Computed volume per atom and density for crystals of space group Cmcm

For 12 crystals of space group Cmcm, we calculate the volume per atom and density with PBE, running the calculations in the unnamed plane-wave code, and collect the results in the table below. We take the mean atomic mass straight from each formula rather than from the calculations.

| crystal | volume per atom (Å³) | mean atomic mass (u) | density (g/cm³) |
|---|---|---|---|
| H6C2SO2 | 11.3 | 9 | 1.257 |
| AlB2N3 | 10.8 | 15 | 2.320 |
| KI | 46.4 | 83 | 2.971 |
| TiAl | 16.5 | 37 | 3.757 |
| Al6Ru | 15.9 | 38 | 3.926 |
| HfH3Cl | 15.3 | 43 | 4.713 |
| SrMo | 29.9 | 92 | 5.089 |
| Sn2PbS3 | 25.9 | 90 | 5.770 |
| InSb2 | 34.3 | 119 | 5.784 |
| Zr3H | 17.8 | 69 | 6.411 |
| BaAuS | 27.7 | 122 | 7.323 |
| ZnCu | 13.2 | 64 | 8.093 |

Crystals with a larger volume per atom mostly have a higher mean atomic mass as well. With a volume per atom of 46.4 Å³, KI outranks BaAuS at 27.7 Å³. Its mean atomic mass, however, comes out lower: 83 u for KI against 122 u for BaAuS. Split the table in two: 3 crystals contain aluminium and average a volume per atom of 14.4 Å³, and the remaining ones average 24.6 Å³. No crystal here has a volume per atom above that of KI, 46.4 Å³, and none falls below that of AlB2N3, 10.8 Å³.